Computed minimum direct gap, effective electron mass and formation energy for a set of crystals that contain tin

Using SIESTA with PBE+D3, we calculated the minimum direct gap, effective electron mass and formation energy of 7 crystals that contain tin. The table summarizes the values. Unlike the other columns, the mean atomic mass comes from the formula alone, not from the calculations.

| crystal | structure | minimum direct gap (eV) | mean atomic mass (u) | electron mass (mₑ) | formation energy (eV/atom) |
|---|---|---|---|---|---|
| Cs2SnPbBr5Cl | Amm2 | 0.92 | 102.7 | 0.16 | −1.78 |
| Cs2CdSnBr5Cl | Amm2 | 1.67 | 93.2 | 0.28 | −1.76 |
| Cd5SnSe4S2 | P3m1 | 0.81 | 88.4 | 0.15 | −0.58 |
| CdSnO2 | P4mm | 1.34 | 65.8 | 0.43 | −1.12 |
| ZnSnO3 | C2/m | 0.55 | 46.4 | 0.15 | −1.56 |
| MgSnO2 | P4mm | 1.78 | 43.8 | 0.50 | −1.86 |
| MgZnSn2O6 | R3 | 1.77 | 42.3 | 0.22 | −1.86 |

At the upper end of the minimum direct gap values is MgSnO2, with 1.78 eV. At the lower end is ZnSnO3, with 0.55 eV. In most cases, a larger effective electron mass goes together with a larger minimum direct gap. Comparing CdSnO2 with MgZnSn2O6 shows an exception. The effective electron mass of CdSnO2 is larger (0.43 mₑ against 0.22 mₑ), while its minimum direct gap is smaller (1.34 eV against 1.77 eV).